The mean nearest-neighbour distance and effective electron mass of crystals that contain selenium

In the table I have put together the mean nearest-neighbour distance and effective electron mass of 17 crystals that contain selenium. I calculated every value myself in VASP 6.6.1 at the PBEsol level.

```
crystal             mean nearest-neighbour distance (Å)  electron mass (mₑ)
Zn2Cd2Te3Se (R3m)                                  2.61               0.063
Cd3SeS2 (P3m1)                                     2.54               0.087
Zn6Te5Se (P31m)                                    2.55               0.095
ZnIn2Se4 (P-42m)                                   2.50               0.108
Mg2Zn2Te2SeS (Pm)                                  2.49               0.154
Al4Cu4TeSe3S4 (P1)                                 2.33               0.174
Mg7Zn2CdSe4S6 (P1)                                 2.43               0.198
Mg3CdSe2S2 (Cm)                                    2.49               0.201
HgPbSeS (P3m1)                                     2.65               0.213
Zr3HfSe8 (P-43m)                                   2.66               0.219
Cd2Pb2SeS3 (P3m1)                                  2.65               0.278
Cd5PbTeSe2S3 (Cm)                                  2.60               0.282
Sr3SeO2 (I4/mmm)                                   2.55               0.358
CdPb2Te2Se (P3m1)                                  2.89               0.431
Mg5PbTeSe4S (Cm)                                   2.59               0.435
AlPSe4 (I-4)                                       2.26               0.533
ScBSe3 (R-3c)                                      2.10               0.730
```

I could not find any clear relation between the effective electron mass and the mean nearest-neighbour distance in this table. The mean nearest-neighbour distance ranges from 2.10 Å for ScBSe3 to 2.89 Å for CdPb2Te2Se.